## Calculated band gap, electron affinity and ionisation energy of films with (110) faces

The table below lists the band gap, electron affinity and ionisation energy of 8 films with (110) faces, as calculated with RPBE+D3 in GPAW. Prior to these calculations, all structures were relaxed with PBEsol.

```
crystal	crystal structure	film	band gap (eV)	electron affinity (eV)	ionisation energy (eV)
InAs(110)	zinc blende	6.5 Å	0.449	4.350	4.80
BaTe(110)	rock salt	19.7 Å	1.347	2.505	3.85
SiO2(110)	I-42d	5.3 Å	4.465	2.604	7.07
MgO(110)	rock salt	7.4 Å	1.959	2.526	4.49
Rb3I2Br(110)	P4/mmm	9.1 Å	3.388	1.544	4.93
AlSb(110)	zinc blende	10.9 Å	0.542	4.049	4.59
In2SbP(110)	–	8 Å, Sb at the surface	0.574	3.569	4.14
InP(110)	–	8 Å, P at the surface	1.397	3.764	5.16
```

A tendency is apparent: where the band gap is larger, the electron affinity is usually smaller. The tendency is not followed by SiO2(110) and BaTe(110). Here SiO2(110) has the larger band gap, 4.465 eV compared with 1.347 eV, while its electron affinity of 2.604 eV is larger than the value of 2.505 eV for BaTe(110). The 3 crystals that contain indium have a mean electron affinity of 3.894 eV, compared with 2.646 eV for the remaining crystals. At 4.350 eV, the electron affinity of InAs(110) is the largest in this set. That of Rb3I2Br(110), at 1.544 eV, is the smallest.